The table lists the calculated bulk modulus, density and shear modulus of 11 crystals of space group Fmm2, obtained with EAM in LAMMPS 22 Jul 2025.

| crystal | bulk modulus (GPa) | density (g/cm³) | shear modulus (GPa) |
|---|---|---|---|
| W4Mo3 | 293.4 | 15.4 | 143.1 |
| TaW3Mo | 275.7 | 17.0 | 127.2 |
| TaW2Mo2 | 267.4 | 15.3 | 121.5 |
| Ta2W2Mo | 249.9 | 16.5 | 105.7 |
| CoNi12PdPt2 | 185.0 | 11.4 | 65.5 |
| Fe2Co3Ni2Pt | 187.5 | 11.1 | 52.4 |
| NiAu2Pd2Pt3 | 216.5 | 17.4 | 49.7 |
| Fe2CoNi2Pt3 | 213.9 | 15.2 | 48.3 |
| Ni3Au2Pd2Pt | 165.9 | 14.5 | 43.4 |
| Fe4Co6NiPt | 166.5 | 10.1 | 42.8 |
| Al3Cu2Pt | 84.2 | 7.6 | 18.1 |

The bulk modulus broadly follows the shear modulus: crystals whose shear modulus is higher mostly have a higher bulk modulus. The tendency does not hold for CoNi12PdPt2 and NiAu2Pd2Pt3: the shear modulus of CoNi12PdPt2 is higher (65.5 GPa against 49.7 GPa), while its bulk modulus is lower (185.0 GPa against 216.5 GPa). The mean bulk modulus is 271.6 GPa for the 4 crystals that contain molybdenum and 174.2 GPa for the remainder.

Calculations of this kind do not show whether all of these crystals can be made, and some exist only on paper.